**Survey of minimum direct gaps across crystals of space group Pmm2**

Listed below are the minimum direct gaps of 8 crystals of space group Pmm2, as obtained from calculations at the PBE level with CP2K 2026.2. Prior to these calculations, all structures were relaxed with LDA. The mean atomic mass requires no calculation of the kind reported here, since it is fixed by the chemical formula.

```
crystal,mean atomic mass (u),minimum direct gap (eV)
Ta2O5,63.13,2.83
SrTiSnPbO6,55.74,2.70
SrTiSeO2,49.29,1.16
BaSrTiSnO6,48.75,3.28
Zr2HfTiO8,44.73,2.90
SrCaTiSnO6,39.03,3.58
NaLaTi2O6,35.36,2.18
Zr2TiSiO8,32.20,2.35
```

SrCaTiSnO6 shows the largest minimum direct gap in the set, 3.58 eV, while the smallest minimum direct gap, 1.16 eV, is found for SrTiSeO2. Taken across the table, minimum direct gap and mean atomic mass vary without any evident pattern between them.